The following table brings together 12 crystals that contain calcium, with formation energy and volume per atom for each, as calculated with PBEsol in the unnamed program.

```
crystal	structure	formation energy (eV/atom)	volume per atom (Å³)
CaTiO3	Amm2	-3.19	11.5
Ca2TiMoO6	P4/mmm	-2.81	11.7
Ca3Zr2HfN6	C2/m	-1.68	12.9
SrCaSn2O6	Fm-3m	-2.21	13.2
Ca3Mg3N4	C2	-0.76	14.9
CaAgP	P-62m	-0.82	19.1
Sr2CaMgCu4As4	C2/m	-0.69	19.7
Ca2NbBiO6	Amm2	-2.43	20.9
BaCaSO	Cmcm	-2.33	22.6
Ca4In4SbAs3	R3m	-0.61	27.6
SrCaCd4Sb4	C2/m	-0.48	28.8
Sr4Ca2Li3Pt3	P1	-0.45	30.0
```

In most cases, the crystals with the higher formation energy are also the ones with the larger volume per atom. Not every crystal follows suit. Although Ca3Mg3N4 exceeds BaCaSO in formation energy, with −0.76 eV/atom against −2.33 eV/atom, its volume per atom of 14.9 Å³ is smaller than that of BaCaSO, which is 22.6 Å³.